The table that follows gathers 9 crystals of space group P6/mmm together with their volume per atom and density. The values are not measured but calculated, with PBE as implemented in the unnamed code. I have included the mean atomic mass for reference. It is taken from the formula, not computed.

| crystal | volume per atom (Å³) | mean atomic mass (u) | density (g/cm³) |
|---|---|---|---|
| Na2Al2O | 22.4 | 23.19 | 1.7 |
| Si5S | 15.3 | 28.75 | 3.1 |
| GaP | 25.9 | 50.35 | 3.2 |
| CsMn2 | 32.4 | 80.93 | 4.1 |
| ZrH4 | 7.6 | 19.05 | 4.2 |
| RuB5 | 9.9 | 25.85 | 4.3 |
| Sr2In | 35.1 | 96.69 | 4.6 |
| GaH2 | 8.4 | 23.91 | 4.8 |
| TaO | 15.5 | 98.47 | 10.6 |

Looking down the table, I see that the crystals with a higher mean atomic mass mostly show a larger volume per atom too. A counterexample: Si5S (mean atomic mass 28.75 u, volume per atom 15.3 Å³) and Na2Al2O (mean atomic mass 23.19 u, volume per atom 22.4 Å³). The mean atomic mass of Si5S is higher, yet its volume per atom is smaller. Similar mean atomic masses do not imply similar volumes per atom, as Sr2In and TaO show: 96.69 u and 98.47 u in mean atomic mass, but 35.1 Å³ and 15.5 Å³ in volume per atom.